Crystals of space group Imm2 that contain phosphorus: band gaps

Values of band gaps for 8 crystals of space group Imm2 that contain phosphorus are given below. They were calculated with SIESTA 5.4.2 at the WC level. Structures were taken from an earlier relaxation with r2SCAN. The mean atomic mass is not a calculated result. It follows from the formula.

\begin{tabular}{lrr}
\hline
crystal & mean atomic mass (u) & band gap (eV) \\
\hline
GaIn4Sb2P3 & 87 & 0.00 \\
TaNbAsP & 95 & 0.00 \\
Nb2AsP & 73 & 0.00 \\
GaIn4Bi2P3 & 104 & 0.00 \\
GaIn4As2P3 & 77 & 0.23 \\
Ga5As4P & 68 & 0.73 \\
Ga5As3P2 & 64 & 1.00 \\
B3As2P & 36 & 1.15 \\
\hline
\end{tabular}

- Averaged over the 3 crystals that contain indium, the band gap is 0.08 eV. Over the remaining crystals it is 0.58 eV.
- Where the mean atomic mass is higher, the band gap is mostly smaller.
- GaIn4As2P3 and Nb2AsP go against this tendency. GaIn4As2P3 has the higher mean atomic mass of the two (77 u against 73 u). Yet its band gap is larger: 0.23 eV against 0.00 eV.

Calculated with WC, band gaps tend to come out smaller than measured.